### The minimum direct gaps of crystals of space group R3

Using SCAN in GPAW 26.7.0, the minimum direct gaps were calculated for 9 crystals of space group R3, and these values make up the table below. The crystal structures used here had already been relaxed with r2SCAN before these calculations were carried out. The mean atomic mass is included for comparison, and it is obtained from the chemical formula rather than from the calculations.

```
crystal    mean atomic mass (u)  minimum direct gap (eV)
AlGa2InO6                  37.7                     3.49
NaNb2AgO6                  41.3                     2.60
Sc3GaO6                    30.1                     4.99
ZnCdSn2O6                  51.1                     1.93
NaLiNb2O6                  31.2                     3.84
ZnCdGe2O6                  41.9                     2.64
Ge7Te6Se                   96.6                     0.78
KNaNb2O6                   34.4                     2.90
ZnCdSi2O6                  33.0                     3.74
```

The two ends of the range of minimum direct gap are Sc3GaO6, with the largest minimum direct gap of 4.99 eV, and Ge7Te6Se, with the smallest minimum direct gap of 0.78 eV. In most cases, the crystals with a higher mean atomic mass are the ones whose minimum direct gap is smaller, so the two properties tend to change in opposite directions. Not all crystals fit this pattern, as the case of AlGa2InO6 and KNaNb2O6 shows: the mean atomic mass of AlGa2InO6 is higher (37.7 u against 34.4 u), while its minimum direct gap is larger (3.49 eV against 2.90 eV). When only one element is changed down a group, as in ZnCdSi2O6 3.74 eV, ZnCdGe2O6 2.64 eV, ZnCdSn2O6 1.93 eV, the minimum direct gap goes down at every step.

This type of calculation does not reveal whether each of these crystals can be made, and some of them have only been proposed on paper.